## Computed minimum direct gap, electron affinity and ionisation energy of films that contain selenium

For 8 films that contain selenium we compute the minimum direct gap, electron affinity and ionisation energy with PBEsol in GPAW 26.7.0. The table gives the values. The structures come from a prior relaxation with r2SCAN.

| crystal | crystal structure | film | minimum direct gap (eV) | electron affinity (eV) | ionisation energy (eV) |
|---|---|---|---|---|---|
| BeCd4Te3Se2(010) | Cm | 4.3 Å | 2.34 | 3.300 | 5.636 |
| ZnBeCdSe3(11-20) | P3m1 | 4.0 Å | 2.69 | 3.321 | 6.006 |
| Mg4Se3S(11-20) | P-6m2 | 11.1 Å | 2.19 | 3.374 | 5.568 |
| MgSe(11-20) | – | 8 Å, Se at the surface | 2.84 | 3.448 | 6.289 |
| BiSeI(010) | Pnma | 8.5 Å | 1.89 | 3.752 | 5.597 |
| MgCd2Te2Se(010) | Cm | 6.7 Å | 1.84 | 3.759 | 5.600 |
| GeSnSeS(11-20) | R3m | 8.0 Å | 1.16 | 3.767 | 4.661 |
| Mg5Te3Se2(100) | C2/m | 4.6 Å | 1.51 | 4.158 | 5.416 |

The ionisation energy is highest for MgSe(11-20), at 6.289 eV, and lowest for GeSnSeS(11-20), at 4.661 eV. The table shows a tendency for the ionisation energy to increase with the minimum direct gap. A case that does not fit is the comparison of Mg4Se3S(11-20) (minimum direct gap 2.19 eV, ionisation energy 5.568 eV) with MgCd2Te2Se(010) (minimum direct gap 1.84 eV, ionisation energy 5.600 eV), where the larger minimum direct gap is accompanied by a lower ionisation energy.